For 8 point defects in crystals that contain lithium, the table gives density of states near the Fermi level and maximum atomic spin moment as calculated with PBE in CP2K 2026.2. Before these calculations, all structures had been relaxed with PBEsol.

```
crystal,crystal structure,defect,DOS within 0.4 eV of the Fermi level (states/eV per atom),max. spin moment of an atom (μB)
LiMg6MnO8,P4/mmm,"O vacancy (next to 2 Li and 4 Mg), cell of 31 atoms",0.122,4.4
Li2AgP,P6_3/mmc,"Mn-doped, cell of 24 atoms",0.176,3.9
LiMnAs,P4/nmm,25% Sn,0.500,2.5
Li5Al4,P-3m1,"Fe-doped, cell of 36 atoms",0.247,2.4
LiGaTe2,R3m,"Ti-doped, cell of 28 atoms",0.165,0.9
LiNiSO,P3m1,"O vacancy, cell of 35 atoms",0.430,0.8
LiCoAs,P4/nmm,"C interstitial, cell of 25 atoms",0.573,0.2
LiOsO3,R-3c,"Ni-doped, cell of 40 atoms",0.638,0.0
```

Density of states near the Fermi level and maximum atomic spin moment tend to move in opposite directions, a higher density of states near the Fermi level mostly paired with a smaller maximum atomic spin moment. LiMnAs with 25% Sn and Ti-doped LiGaTe2 run against this: LiMnAs with 25% Sn has the higher density of states near the Fermi level (0.500 states/eV per atom against 0.165 states/eV per atom), yet its maximum atomic spin moment is larger (2.5 μB against 0.9 μB).